We report here the electron affinity, ionisation energy and band gap of 13 sheets that contain oxygen, as calculated at the LDA level in GPAW. Prior to these calculations, all structures were relaxed with PBE+D3(BJ).

\begin{tabular}{lrrrr}
\hline
crystal & form & electron affinity (eV) & ionisation energy (eV) & band gap (eV) \\
\hline
NbI2O & 2 layers & 4.7 & 5.273 & 0.603 \\
NbIBrO & single layer & 4.7 & 5.406 & 0.686 \\
Ti2CO2 & 2 layers & 6.1 & 7.016 & 0.911 \\
WMoO4 & 2 layers & 5.8 & 6.696 & 0.938 \\
CdPb3O4 & single layer & 2.8 & 4.252 & 1.444 \\
PbO & 2 layers & 3.0 & 4.973 & 1.986 \\
Hg2SiO4 & 2 layers & 4.4 & 7.008 & 2.655 \\
Mg4H2O5 & 2 layers & 1.1 & 3.840 & 2.727 \\
YIO & single layer & 3.1 & 6.458 & 3.383 \\
As2O3 & 2 layers & 2.6 & 6.009 & 3.458 \\
Na2SnH6O6 & single layer & 2.4 & 6.204 & 3.825 \\
HfO2 & 2 layers & 3.9 & 8.406 & 4.533 \\
Si3As2O9 & single layer & 1.5 & 6.761 & 5.288 \\
\hline
\end{tabular}

Crystals with a larger electron affinity generally have a smaller band gap. HfO2 and Mg4H2O5 depart from this pattern: with 3.9 eV against 1.1 eV, HfO2 has the larger electron affinity, yet its band gap of 4.533 eV is larger than the 2.727 eV found for Mg4H2O5. Values of the band gap range from 0.603 eV for NbI2O to 5.288 eV for Si3As2O9.